Crystals with the zinc-blende structure: density, minimum direct gap and lattice parameter a

The values in the table come from PBE+D3 calculations in CP2K and give the density, minimum direct gap and lattice parameter a of 12 crystals with the zinc-blende structure. We take the mean atomic mass directly from the formula rather than from the calculations.

| crystal | mean atomic mass (u) | density (g/cm³) | minimum direct gap (eV) | a (Å) |
|---|---|---|---|---|
| LiCl | 21.20 | 1.756 | 6.044 | 5.433 |
| SiC | 20.05 | 3.213 | 4.584 | 4.360 |
| CsCl | 84.18 | 2.345 | 4.470 | 7.813 |
| AlN | 20.49 | 3.251 | 4.171 | 4.375 |
| BP | 20.89 | 3.018 | 3.452 | 4.514 |
| SrO | 51.81 | 3.927 | 3.373 | 5.596 |
| BSb | 66.28 | 6.064 | 2.843 | 5.256 |
| MgTe | 75.95 | 3.745 | 1.961 | 6.458 |
| LaAs | 106.92 | 4.538 | 1.378 | 6.789 |
| AgBr | 93.89 | 5.217 | 1.029 | 6.206 |
| CdTe | 120.00 | 5.692 | 0.650 | 6.543 |
| ZnO | 40.69 | 5.511 | 0.637 | 4.612 |

The lattice parameter a is largest for CsCl, at 7.813 Å, and smallest for SiC, at 4.360 Å. The mean atomic mass and the lattice parameter a largely go together: a higher mean atomic mass usually comes with a larger lattice parameter a. CdTe and CsCl go against this tendency: CdTe has the higher mean atomic mass (120.00 u against 84.18 u), yet its lattice parameter a is smaller (6.543 Å against 7.813 Å).